## Computed density, volume per atom and Debye temperature for crystals that contain tellurium

This table collects the density, volume per atom and Debye temperature of 19 crystals that contain tellurium. Each value was calculated in CP2K 2026.2 with LDA.

| crystal | structure | density (g/cm³) | volume per atom (Å³) | elastic Debye temperature (K) |
|---|---|---|---|---|
| NiTe2 | Pa-3 | 8.313 | 20.90 | 269.20 |
| Hg5TeSe4 | I-4m2 | 8.207 | 29.27 | 144.08 |
| Hg4TeSe3 | P3m1 | 8.194 | 29.56 | 141.58 |
| CdPb2Te2S | P-3m1 | 8.169 | 27.58 | 190.84 |
| Co2NiTe4 | spinel | 8.046 | 20.25 | 286.97 |
| SnPb2TeS2 | C2/m | 7.572 | 26.49 | 228.68 |
| Tl2Te5 | I4/m | 7.465 | 33.26 | 142.83 |
| HgZnTe2 | R3m | 7.086 | 30.53 | 174.80 |
| Cd2TeS | R-3m | 6.950 | 22.97 | 239.42 |
| Cu2HgSiTe4 | Ama2 | 6.633 | 27.11 | 208.26 |
| Ge3SnTe4 | C2/m | 6.575 | 26.74 | 271.15 |
| SbAsTe2Se | R3m | 6.438 | 27.38 | 223.74 |
| GeSnTeSe | R3m | 6.360 | 25.97 | 244.63 |
| In2Te5 | I4/m | 6.268 | 32.84 | 166.48 |
| Ge2TeSe | Pm | 6.090 | 23.98 | 259.97 |
| Cd2TeSe | P3m1 | 5.873 | 30.50 | 171.17 |
| Al2HgTe4 | P-42m | 5.856 | 30.99 | 186.36 |
| MgZn2Cd3Te6 | P31m | 5.554 | 31.34 | 184.20 |
| Ca2TeSe | P4/mmm | 4.323 | 27.53 | 301.67 |

For most pairs of crystals, the one with the larger volume per atom has the lower Debye temperature. The trend does not hold for Ca2TeSe and Cd2TeS. Although the volume per atom of Ca2TeSe is larger, at 27.53 Å³ compared with 22.97 Å³, its Debye temperature is higher: 301.67 K against 239.42 K. The trend also fails for Al2HgTe4 relative to Hg5TeSe4. Although the volume per atom of Al2HgTe4, at 30.99 Å³, is larger than the 29.27 Å³ of Hg5TeSe4, the Debye temperature of Al2HgTe4 is higher, with 186.36 K compared with 144.08 K. A mean Debye temperature of 171.02 K is found for the 5 crystals that contain mercury, compared with 227.21 K for the rest. The highest Debye temperature in the table belongs to Ca2TeSe (301.67 K), the lowest to Hg4TeSe3 (141.58 K).